### Crystals that contain germanium and their calculated formation energy, Fermi velocity and product of resistivity and mean free path

For this numerical experiment the formation energy, Fermi velocity and product of resistivity and mean free path of 17 crystals that contain germanium were calculated with PBEsol, using GPAW, and the results are collected in the following table. Unlike the other columns, the mean atomic mass was not calculated but derived from the formula of each crystal.

| crystal | structure | formation energy (eV/atom) | mean Fermi velocity (×10⁵ m/s) | resistivity × mean free path (×10⁻¹⁶ Ω m²) | mean atomic mass (u) |
|---|---|---|---|---|---|
| ZrHfSiGe | P4/mmm | −0.70 | 4.0 | 36.125 | 92.61 |
| Ta2Ge | CdI2 type | 0.06 | 3.9 | 17.154 | 144.84 |
| TaGeC2 | R3m | 0.38 | 4.4 | 15.843 | 69.40 |
| ZrTiGe2 | P2/m | −0.61 | 3.5 | 15.753 | 71.09 |
| ScGe | Cmcm | −0.91 | 4.4 | 15.448 | 58.79 |
| TiVGe2 | P4/mmm | −0.22 | 2.5 | 13.206 | 61.02 |
| IrRuGePb | P4mm | 0.15 | 4.0 | 12.024 | 143.28 |
| TiMoGe2 | P4mm | −0.37 | 5.1 | 11.949 | 72.27 |
| NiPtGe | I-4m2 | −0.31 | 8.5 | 10.558 | 108.80 |
| InAuPdGe | P3m1 | −0.27 | 8.4 | 10.528 | 122.71 |
| TaRuGe | P-6m2 | −0.39 | 5.8 | 9.743 | 118.22 |
| CoPtGe | half-Heusler | −0.19 | 5.0 | 9.653 | 108.88 |
| InCdGe | half-Heusler | 0.15 | 8.6 | 9.187 | 99.95 |
| Ir2SiGe | P4/mmm | −0.27 | 5.9 | 8.826 | 121.29 |
| MgInGe | half-Heusler | 0.00 | 8.2 | 8.746 | 70.58 |
| Pt2SiGe | P4/mmm | −0.28 | 6.8 | 8.329 | 122.72 |
| AuGe2 | fluorite | 0.05 | 8.6 | 8.009 | 114.08 |

The product of resistivity and mean free path spans a range from 8.009 ×10⁻¹⁶ Ω m² for AuGe2 up to 36.125 ×10⁻¹⁶ Ω m² for ZrHfSiGe. A general tendency emerges from the data, in that a lower Fermi velocity is usually found in crystals with a larger product of resistivity and mean free path. One pair that departs from this trend is NiPtGe and Ir2SiGe. Although the product of resistivity and mean free path of NiPtGe is larger (10.558 ×10⁻¹⁶ Ω m² compared with 8.826 ×10⁻¹⁶ Ω m²), its Fermi velocity of 8.5 ×10⁵ m/s is higher than the 5.9 ×10⁵ m/s found for Ir2SiGe.